## Calculated ionisation energy and band gap for films that contain oxygen

This entry covers 8 films that contain oxygen. Their ionisation energy and band gap come from LDA calculations run in SIESTA 5.4.2. All calculations start from structures that had already been relaxed with r2SCAN.

| crystal | crystal structure | film | ionisation energy (eV) | band gap (eV) |
|---|---|---|---|---|
| ZrO2(100) | C2/m | 6.3 Å | 7.711 | 4.20 |
| Ga2O3(100) | C2/m | 17.9 Å | 7.290 | 2.07 |
| ZrTiO4(110) | C2/m | 11.0 Å | 7.273 | 3.20 |
| SrBi2O6(11-20) | P-31m | 5.6 Å | 7.156 | 0.79 |
| ScInO3(11-20) | R3m | 5.1 Å | 6.123 | 1.86 |
| Nb2O5(010) | Pmmn | 6.4 Å | 6.010 | 1.77 |
| YAuO2(10-10) | P6_3/mmc | 6.1 Å | 5.785 | 2.89 |
| MgHf2O5(001) | Cmcm | 10.4 Å | 5.608 | 3.79 |

Looking at the ionisation energy, MgHf2O5(001) is at the low end of the table with 5.608 eV and ZrO2(100) at the high end with 7.711 eV. The ionisation energy and the band gap vary largely independently of each other across the table.